Lattice parameter a, formation energy and band gap of crystals of space group P31m that contain germanium

We calculated lattice parameter a, formation energy and band gap for 14 crystals of space group P31m that contain germanium with PBEsol, running VASP 6.6.1. The values follow. The mean atomic mass column follows directly from each formula.

```
crystal,mean atomic mass (u),a (Å),formation energy (eV/atom),band gap (eV)
Si3GePb2C6,53.61,5.719,0.5720,1.2
SiGe5Sn3C9,47.53,5.757,0.5051,1.1
Si3Ge2PbC6,42.40,5.583,0.3089,1.7
GeSiC2,31.18,5.420,0.2828,0.7
Si8GeSn3,54.45,6.979,0.1364,0.0
Mg3Si2GeSb6,77.69,7.575,0.1077,0.0
Si2GeSn,61.88,7.029,0.0833,0.2
Si6Ge5Sn,54.20,6.845,0.0575,0.3
Zn3SiGe2C3S3,41.81,5.821,-0.0556,1.4
Zn3Si2GeP6,42.57,6.531,-0.1574,0.0
Mg3Si2GeP6,32.30,6.713,-0.1840,0.0
Pt6Si2Ge,144.36,6.612,-0.5571,0.0
TiCoGe,59.81,6.088,-0.6705,0.0
Mg3Si2GeN6,23.81,5.415,-0.8141,0.9
```

The 5 crystals that contain carbon have a mean band gap of 1.2 eV, the others one of 0.2 eV. Band gap and lattice parameter a tend to move in opposite directions in this table. An exception is Si6Ge5Sn. Its band gap, 0.3 eV, is larger than that of TiCoGe, 0.0 eV, but its lattice parameter a, 6.845 Å, is larger than the 6.088 Å of TiCoGe.